This table gives the band gaps of 14 crystals of space group I-4 as calculated with r2SCAN+rVV10 in VASP. A note on structures. These were relaxed with r2SCAN before the calculations here. The mean atomic mass comes straight from the formula. It is not an output of the calculations.

```
crystal,mean atomic mass (u),band gap (eV)
ZnGa2Te4,102.2,1.4
HfGe2SnO8,47.5,3.1
GaCuHg2Se4,106.3,0.0
SiGePb2O8,53.6,0.3
W2SiGeO8,49.7,0.0
KLaZrSnO6,48.4,4.4
SiGeSn2O8,38.8,2.3
MoSnS4,57.1,0.2
GaCuHg2Te4,130.6,0.0
Al2CuAuS4,55.3,1.7
ZnGa2S4,47.6,2.9
ZnIn2Te4,115.1,1.3
GaCuHg2S4,82.8,0.2
ZnAu2SnS4,88.3,0.0
```

Now compare band gap and mean atomic mass. Crystals with a larger band gap mostly have a lower mean atomic mass. This is a tendency, not a strict rule. Here is a case that breaks the rule. ZnGa2Te4 has a band gap of 1.4 eV, W2SiGeO8 one of 0.0 eV. So the band gap is larger for ZnGa2Te4. Its mean atomic mass is 102.2 u, though, and that is higher than 49.7 u for W2SiGeO8. In this table, 3 crystals contain mercury. Their mean band gap is 0.1 eV. The remaining crystals average 1.6 eV.